# Screening of crystals that contain bismuth by volume per atom and minimum direct gap

For this screening we calculated the volume per atom and minimum direct gap of 8 crystals that contain bismuth using WC as implemented in Quantum ESPRESSO, and the results are collected in the table.

<table>
<tr><th>crystal</th><th>structure</th><th>volume per atom (Å³)</th><th>minimum direct gap (eV)</th></tr>
<tr><td>CsK2Bi</td><td>Heusler</td><td>41.306</td><td>0.5</td></tr>
<tr><td>K3Bi</td><td>Fm-3m</td><td>38.628</td><td>0.3</td></tr>
<tr><td>CaMg2Bi2</td><td>P-3m1</td><td>29.500</td><td>0.5</td></tr>
<tr><td>Sr3BiN</td><td>Pm-3m</td><td>27.730</td><td>0.2</td></tr>
<tr><td>ZrCoBi</td><td>half-Heusler</td><td>19.353</td><td>1.7</td></tr>
<tr><td>HfCoBi</td><td>half-Heusler</td><td>19.227</td><td>1.3</td></tr>
<tr><td>Bi2SeO2</td><td>I4/mmm</td><td>18.289</td><td>1.4</td></tr>
<tr><td>TiCoBi</td><td>half-Heusler</td><td>17.616</td><td>1.6</td></tr>
</table>

At the top of the range, the volume per atom of CsK2Bi is largest, at 41.306 Å³. At the bottom sits TiCoBi, with 17.616 Å³. Crystals with a larger minimum direct gap mostly have a smaller volume per atom, though the trend is not strict. Compare CsK2Bi with Sr3BiN: the minimum direct gap is larger for CsK2Bi (0.5 eV against 0.2 eV), while the volume per atom is larger (41.306 Å³ against 27.730 Å³). Moving down a group does not change the volume per atom in one direction here: TiCoBi 17.616 Å³, ZrCoBi 19.353 Å³, HfCoBi 19.227 Å³. The mean volume per atom is 18.732 Å³ among the 3 crystals that contain cobalt and 31.091 Å³ among the rest.